**Elastic constant C44 and Poisson's ratio of crystals that contain calcium**

The table lists the elastic constant C44 and Poisson's ratio of 17 crystals that contain calcium, calculated with SevenNet-0 in SevenNet.

| crystal | structure | C44 (GPa) | Poisson's ratio |
|---|---|---|---|
| CaCl2 | fluorite | 2.65 | 0.3740 |
| Ca2LaSiP | P4mm | 3.61 | 0.3953 |
| CaPt6B2 | P6/mmm | 4.69 | 0.4281 |
| CaCuS2 | P4/mmm | 6.10 | 0.3685 |
| Ca2AuBrO2 | R-3m | 13.64 | 0.3373 |
| Ca3GeP | Pm-3m | 14.98 | 0.2661 |
| SrCaCo8Sn4 | I422 | 14.98 | 0.3867 |
| Ca3ZnSe4 | Pm-3m | 21.42 | 0.2916 |
| CaAgAs | P-62m | 22.26 | 0.3265 |
| Ca2IrSnO6 | P4/mmm | 24.86 | 0.3518 |
| CaHgSO | P6_3mc | 27.10 | 0.3192 |
| Ca3SnO | Pm-3m | 34.47 | 0.2603 |
| Ca2TaSnO6 | P4/mmm | 38.55 | 0.3109 |
| Ca2MgSbN | P4/mmm | 42.55 | 0.2827 |
| Ca6ZrO8 | Fm-3m | 62.54 | 0.2494 |
| CaSn2PbO6 | P4/mmm | 67.51 | 0.2763 |
| BaCaHf2O6 | P4/mmm | 68.22 | 0.2706 |

Elastic constant C44 and Poisson's ratio are negatively correlated in this set: crystals whose elastic constant C44 is higher mostly have a lower Poisson's ratio. Ca2TaSnO6 and Ca3GeP run counter to this tendency. With 38.55 GPa, Ca2TaSnO6 has a higher elastic constant C44 than Ca3GeP with 14.98 GPa, but a higher Poisson's ratio: 0.3109 compared with 0.2661. The mean elastic constant C44 is 42.11 GPa for the 8 crystals that contain oxygen and 14.80 GPa for all other crystals in the table.